### Calculated degree of spin polarisation near the Fermi level and formation energy for crystals of space group I4/mmm that contain cobalt

The degree of spin polarisation near the Fermi level and formation energy given below were computed for 11 crystals of space group I4/mmm that contain cobalt at the PBE level, with VASP 6.6.1 used for all runs.

| crystal | degree of spin polarisation (%) | formation energy (eV/atom) |
|---|---|---|
| Ce2CoO4 | 79.50 | -2.5552 |
| Al4CoNi2Pt | 21.05 | -0.6898 |
| GdCo2Ge2 | 8.14 | -0.6037 |
| Co2CuO3 | 66.00 | -0.5281 |
| TlCo2S2 | 29.12 | -0.3544 |
| Al2Co2Cu | 54.22 | -0.2646 |
| Mn2Co3Pt2 | 33.68 | -0.0234 |
| FeCo2Pd2 | 67.74 | -0.0065 |
| FeCo2Ni | 69.00 | -0.0025 |
| Mn2FeCo2 | 10.68 | 0.0514 |
| CoCu2 | 62.68 | 0.1223 |

Within this table, degree of spin polarisation near the Fermi level cannot be predicted from formation energy in any evident way.